## Results for crystals of space group R-3m: bulk modulus, elastic constant C33, minimum optical phonon frequency and elastic constant C44

For 7 crystals of space group R-3m I computed the bulk modulus, elastic constant C33, minimum optical phonon frequency and elastic constant C44 with MACE-MPA-0 in MACE. The table gives the results.

| crystal | bulk modulus (GPa) | C33 (GPa) | min. optical phonon at Γ (cm⁻¹) | C44 (GPa) |
|---|---|---|---|---|
| AlRe3 | 322 | 509 | -39.4 | 53.63 |
| Fe3Mo3Sn2 | 182 | 289 | 76.2 | 27.30 |
| Al6C3O2 | 161 | 262 | 85.8 | 51.68 |
| CoPtSi4 | 164 | 247 | 77.4 | 44.00 |
| Hf2Al3Pd | 136 | 220 | 94.3 | 81.17 |
| Al2Cu3Ag3 | 109 | 192 | 45.7 | 21.34 |
| Rh3Pb2Te2 | 64 | 86 | -29.2 | 33.45 |

Most crystals with a higher elastic constant C33 also have a higher bulk modulus. An exception to this tendency: Al6C3O2 has an elastic constant C33 of 262 GPa, above the 247 GPa of CoPtSi4, but its bulk modulus (161 GPa) is lower than that of CoPtSi4 (164 GPa). Negative entries in the phonon table mark imaginary frequencies. They show that the structure is not stable in this form.